The table below lists the band gap and effective electron mass of 6 crystals of space group I-4, as calculated with PBEsol in CP2K. The crystal structures had been relaxed with PBE before these calculations. Of the quantities listed, only the mean atomic mass is obtained from the formula rather than from the calculations.

```
crystal     band gap (eV)  electron mass (mₑ)  mean atomic mass (u)
Ga2CdS4              1.94                 0.2                 54.30
ZrSi2GeO8            2.11                 0.4                 29.00
AlGaCdS4             2.16                 0.2                 48.19
Al2CdS4              2.54                 0.3                 42.09
ZrHfTiGeO8           3.17                 2.3                 43.18
Hf2SiGeO8            4.31                 1.2                 48.81
```

A tendency can be seen in the table: a larger effective electron mass mostly comes with a larger band gap. ZrSi2GeO8 and AlGaCdS4 form an exception: with effective electron mass values of 0.4 mₑ and 0.2 mₑ, the band gap of ZrSi2GeO8 (2.11 eV) is smaller than that of AlGaCdS4 (2.16 eV). Separating the 3 crystals that contain sulfur from the others gives mean effective electron masses of 0.2 mₑ and 1.3 mₑ, respectively.